Films with (100) faces, with work function and density of states near the Fermi level

Calculated work function and density of states near the Fermi level are tabulated for 17 films with (100) faces. Calculations were done with PBE in VASP 6.6.1. The geometries used here come from an earlier relaxation with PBEsol.

```
crystal	crystal structure	film	work function (eV)	DOS within 0.2 eV of the Fermi level (states/eV per atom)
RhO2(100)	rutile	11.2 Å	6.36	0.852
VS2(100)	rutile	17.0 Å	5.73	0.827
NiB(100)	Cmcm	5.8 Å	5.08	0.415
RuB2(100)	Pmmn	14.2 Å	5.04	0.263
Co2NiSi6(100)	I4/mmm	7.5 Å	5.00	0.525
NiGe(100)	Pnma	5.3 Å	4.45	0.624
Ge3C(100)	P-4m2	16.3 Å	4.32	0.126
Ta3Ga2(100)	P4/mbm	6.9 Å	4.31	0.781
TiSiGe(100)	C2/c	6.4 Å	4.24	0.644
TiNbSi2Ge2(100)	C2	8.5 Å	4.21	0.583
YRu2P2(100)	I4/mmm	10.0 Å	4.16	0.489
NbW(100)	Cmmm	11.2 Å	3.91	1.171
TiSi2(100)	Fddd	3.6 Å	3.88	0.646
AlPb(100)	C2/m	21.1 Å	3.83	0.473
TiSi(100)	Cmmm	14.5 Å	3.82	0.638
YAlSi(100)	Cmcm	6.0 Å	3.43	0.473
Zr2Si(100)	I4/mcm	6.6 Å	2.75	0.901
```

No clear relation between the density of states near the Fermi level and the work function is seen in this table. The 7 crystals that contain silicon have a mean work function of 3.90 eV, the others a mean of 4.72 eV. Of all entries, RhO2(100) has the largest work function (6.36 eV) and Zr2Si(100) the smallest (2.75 eV).